Below are 6 point defects in crystals that contain gold. For each one, unnamed-code calculations at the HSEsol level give the distance to the site's neighbours and change in volume per atom shown.

| crystal | crystal structure | defect | mean distance to neighbours (Å) | change in volume (%) |
|---|---|---|---|---|
| Ba3Zn2Au2P4 | P-3m1 | Al-doped, cell of 44 atoms | 2.4665 | 0.13 |
| Ag3Au | I4/mmm | Cu-doped, cell of 32 atoms | 2.8340 | -0.84 |
| Cu2AuPd6Sn3 | Pmmm | 25% Ga | 2.7977 | 1.35 |
| Au | fcc | Rh-doped, cell of 27 atoms | 2.8517 | -0.88 |
| In3Au4Sn3 | P3m1 | Ag-doped, cell of 30 atoms | 2.8308 | 0.14 |
| AuSn | NiAs type | 4.17% Si | 2.6193 | -1.30 |

Cu2AuPd6Sn3 with 25% Ga has the largest change in volume per atom in the table, 1.35 %, and AuSn with 4.17% Si has the smallest, -1.30 %. Knowing the change in volume per atom of a crystal here tells you little about its distance to the site's neighbours.